The following table gives calculated maximum atomic spin moment and density of states near the Fermi level for 10 films with (10-10) faces. The calculations used r2SCAN and were carried out in the unnamed code.

\begin{tabular}{lrrrr}
\hline
crystal & crystal structure & film & max. spin moment of an atom (μB) & DOS within 0.2 eV of the Fermi level (states/eV per atom) \\
\hline
NaCr2Ag3O4(10-10) & – & 10 Å, Na at the surface & 2.527 & 0.3 \\
CrAg2O2(10-10) & – & 10 Å, Ag at the surface & 2.511 & 0.3 \\
Cr2Ag3AuO4(10-10) & – & 10 Å, Au at the surface & 2.506 & 0.2 \\
Mn2ZnO6(10-10) & P-31m & 12.4 Å & 2.434 & 0.3 \\
Zr2VN3(10-10) & – & 8 Å, V at the surface & 1.785 & 0.3 \\
TiCoGe(10-10) & P-62m & 21.1 Å & 1.689 & 0.4 \\
Ti3SeS2(10-10) & – & 8 Å, Se at the surface & 0.732 & 0.5 \\
Ni2Cu7(10-10) & P-31m & 3.7 Å & 0.625 & 0.4 \\
Zr2MoN3(10-10) & – & 8 Å, Mo at the surface & 0.594 & 0.3 \\
Ti4GaSn(10-10) & – & 8 Å, Sn at the surface & 0.537 & 0.9 \\
\hline
\end{tabular}

Of the crystals listed, NaCr2Ag3O4(10-10) has the largest maximum atomic spin moment (2.527 μB) and Ti4GaSn(10-10) has the smallest maximum atomic spin moment (0.537 μB). Sorting by density of states near the Fermi level and by maximum atomic spin moment gives broadly opposite orders, since crystals with a higher density of states near the Fermi level tend to have a smaller maximum atomic spin moment. When TiCoGe(10-10) and Zr2MoN3(10-10) are compared, the tendency is reversed: TiCoGe(10-10) has the higher density of states near the Fermi level, 0.4 states/eV per atom against 0.3 states/eV per atom, yet its maximum atomic spin moment is larger, 1.689 μB against 0.594 μB. For the 4 crystals that contain oxygen, the mean maximum atomic spin moment comes to 2.494 μB. For all others it comes to 0.994 μB.